**Computed density of states near the Fermi level and defect formation energy of titanium interstitials**

VASP was used to compute the density of states near the Fermi level and defect formation energy of 7 titanium interstitials with PBE. The table collects the results.

| crystal | crystal structure | defect | DOS within 0.4 eV of the Fermi level (states/eV per atom) | defect formation energy (eV) |
|---|---|---|---|---|
| TiWN | P31m | Ti interstitial, cell of 28 atoms | 0.53 | 6.604 |
| Ti2C | Fd-3m | Ti interstitial, cell of 25 atoms | 0.63 | 5.926 |
| Ti2SnC | P6_3/mmc | Ti interstitial, cell of 33 atoms | 0.55 | 5.737 |
| TiSi | Pnma | Ti interstitial, cell of 33 atoms | 0.53 | 5.224 |
| Ti5Te4 | I4/m | Ti interstitial, cell of 28 atoms | 0.90 | 2.897 |
| ZrTiH2 | Pmmm | Ti interstitial, cell of 33 atoms | 0.64 | 2.497 |
| Ti5Ge3 | P6_3/mcm | Ti interstitial, cell of 33 atoms | 0.79 | 2.302 |

At the top for defect formation energy stands the Ti interstitial in TiWN, with 6.604 eV. At the bottom stands the Ti interstitial in Ti5Ge3, with 2.302 eV. Sort the crystals by density of states near the Fermi level, and the defect formation energy mostly falls as you go. The Ti interstitial in Ti2C and the Ti interstitial in TiSi go against the trend. The density of states near the Fermi level is 0.63 states/eV per atom for the Ti interstitial in Ti2C and 0.53 states/eV per atom for the Ti interstitial in TiSi. But the defect formation energy is 5.926 eV for the Ti interstitial in Ti2C and 5.224 eV for the Ti interstitial in TiSi, so it is higher for the Ti interstitial in Ti2C. Each defect is neutral. Its energy is given for atoms exchanged with the pure elements.